# Calculated mean nearest-neighbour distance and density for crystals of space group R3m

This table gives computed mean nearest-neighbour distance and density for 9 crystals of space group R3m. The calculations used PET-OMAD-S+D3(BJ) as implemented in UPET.

| crystal | mean nearest-neighbour distance (Å) | density (g/cm³) |
|---|---|---|
| SiC | 1.875 | 3.274 |
| Y2Sc3Al2N7 | 2.197 | 5.040 |
| YGa2InN4 | 2.211 | 7.417 |
| AlInAs2 | 2.476 | 4.901 |
| In2AsP | 2.544 | 5.359 |
| In7Sb2As5 | 2.640 | 5.813 |
| As2Te2S | 2.701 | 6.306 |
| Sb2Te2S | 2.868 | 6.536 |
| Bi2Te2S | 2.933 | 8.123 |

- A higher density usually goes with a larger mean nearest-neighbour distance in this set.
- The trend does not hold for YGa2InN4 and In7Sb2As5. YGa2InN4 has a density of 7.417 g/cm³, which is higher than the 5.813 g/cm³ of In7Sb2As5. Its mean nearest-neighbour distance of 2.211 Å is still smaller than the 2.640 Å of In7Sb2As5.
- Bi2Te2S has the highest density in the table, at 8.123 g/cm³. SiC has the lowest, at 3.274 g/cm³.